### Crystals of space group I-42d that contain arsenic, calculated formation energy, density and lattice parameter c

The table below gives the formation energy, density and lattice parameter c of 6 crystals of space group I-42d that contain arsenic, which I calculated with MS1 in VASP 6.6.1. Note on the table: the mean atomic mass is taken from the formula and is not a calculated quantity.

```
crystal  formation energy (eV/atom)  mean atomic mass (u)  density (g/cm³)  c (Å)
SiSnAs2                        0.15                 74.16             5.12   8.27
GePbAs2                        0.12                107.42             6.79   8.62
SiPbAs2                        0.08                 96.28             6.35   8.44
CdSiAs2                       −0.12                 72.58             5.01  11.02
GeSnAs2                        0.17                 85.30             5.67   8.55
MgGeAs2                       −0.33                 61.69             4.10  11.17
```

The lattice parameter c is largest for MgGeAs2 and smallest for SiSnAs2. I see a general tendency for the lattice parameter c to decrease as the formation energy increases. GePbAs2 and SiPbAs2 go against this: GePbAs2 has the higher formation energy of the two (0.12 eV/atom against 0.08 eV/atom), yet its lattice parameter c is larger (8.62 Å against 8.44 Å).